## Crystals that contain yttrium compared by volume per atom and density

Calculations with SCAN in GPAW 26.7.0 give the volume per atom and density shown here. The set holds 16 crystals that contain yttrium. The calculations do not give the mean atomic mass. It follows directly from the formula.

| crystal | structure | mean atomic mass (u) | volume per atom (Å³) | density (g/cm³) |
|---|---|---|---|---|
| YPb3 | Cu3Au type | 178 | 28.082 | 10.504 |
| YTl3 | Cu3Au type | 176 | 25.845 | 11.277 |
| YAu | CsCl type | 143 | 22.574 | 10.514 |
| YIn3 | Cu3Au type | 108 | 24.165 | 7.445 |
| YSb | rock salt | 105 | 29.485 | 5.932 |
| Y3TlC | Pm-3m | 97 | 23.373 | 6.864 |
| YRh | CsCl type | 96 | 19.820 | 8.035 |
| YS | rock salt | 60 | 20.998 | 4.783 |
| YMg2SbC | P4/mmm | 54 | 19.428 | 4.637 |
| YAl2 | cubic Laves | 48 | 20.172 | 3.920 |
| YMg2AsC | P4mm | 45 | 18.608 | 4.006 |
| YAl3 | Cu3Au type | 42 | 19.068 | 3.698 |
| YAl2Si2 | P-3m1 | 40 | 19.928 | 3.317 |
| YP6 | Pm-3m | 39 | 25.644 | 2.542 |
| YMg2PC | P4mm | 36 | 18.247 | 3.285 |
| YC6 | Pm-3m | 23 | 9.601 | 3.977 |

Crystals with a higher mean atomic mass mostly have a larger volume per atom as well. The trend is not strict. YRh goes against this. Its mean atomic mass is higher than that of YP6, 96 u against 39 u. Yet its volume per atom is smaller: 19.820 Å³ against 25.644 Å³. At the top of the range is YSb, with the largest volume per atom: 29.485 Å³. At the bottom is YC6, with 9.601 Å³. The 5 crystals that contain carbon have a mean volume per atom of 17.851 Å³. The others average 23.253 Å³.